## Computed Young's modulus, c-axis lattice thermal conductivity at 300 K, longitudinal speed of sound and Poisson's ratio for a set of crystals of space group I-42d

Calculated values of Young's modulus, c-axis lattice thermal conductivity at 300 K, longitudinal speed of sound and Poisson's ratio are given for 7 crystals of space group I-42d. All calculations were carried out in the unnamed code at the r2SCAN level.

| crystal | Young's modulus (GPa) | c-axis lattice thermal conductivity at 300 K (W/(m K)) | longitudinal speed of sound (km/s) | Poisson's ratio |
|---|---|---|---|---|
| ZnGeAs2 | 109 | 21 | 4.92 | 0.24 |
| CdSiAs2 | 89 | 7 | 4.77 | 0.28 |
| CdGeAs2 | 80 | 8 | 4.32 | 0.28 |
| CdSnAs2 | 66 | 9 | 4.00 | 0.30 |
| InCuSe2 | 62 | 8 | 4.03 | 0.33 |
| CdPbAs2 | 55 | 9 | 3.44 | 0.31 |
| GaAgSe2 | 47 | 1 | 3.79 | 0.36 |

The Young's modulus and the Poisson's ratio largely run in opposite directions: the higher the Poisson's ratio, the lower the Young's modulus in most cases. An exception to this tendency is InCuSe2: its Poisson's ratio is higher than that of CdPbAs2 (0.33 against 0.31), yet its Young's modulus is higher (62 GPa against 55 GPa).